**Table of minimum direct gaps for crystals of three elements**

Table lists 12 crystals of three elements with minimum direct gaps, calculated with rSCAN in GPAW 26.7.0. Before the runs, all structures had been relaxed with PBE. Note on mean atomic mass: derived from the formula only.

| crystal | structure | minimum direct gap (eV) | mean atomic mass (u) |
|---|---|---|---|
| ScAlN2 | P3m1 | 3.56 | 24.99 |
| Al4Sb3As | P-43m | 1.24 | 68.52 |
| Na2SO | P31m | 1.92 | 23.51 |
| AlIn3O6 | R3 | 2.24 | 46.74 |
| InBN2 | P3m1 | 1.03 | 38.41 |
| SrCaF4 | P4/mmm | 7.40 | 33.95 |
| W3MoO12 | Pmmm | 0.65 | 52.47 |
| Li5HfP3 | C2/c | 1.34 | 34.01 |
| Mg3PbF8 | Pm-3m | 5.40 | 36.01 |
| ZrGe3Sn4 | P3m1 | 0.35 | 97.99 |
| GaInN2 | R-3m | 0.95 | 53.14 |
| Ga4AsP3 | P3m1 | 1.28 | 55.84 |

Where the minimum direct gap is larger, the mean atomic mass is mostly lower. Counterexample: minimum direct gap of Al4Sb3As is larger than that of W3MoO12 (1.24 eV, 0.65 eV), yet the mean atomic mass of Al4Sb3As is higher (68.52 u, 52.47 u). Of all entries, SrCaF4 has the largest minimum direct gap and ZrGe3Sn4 the smallest (7.40 eV and 0.35 eV).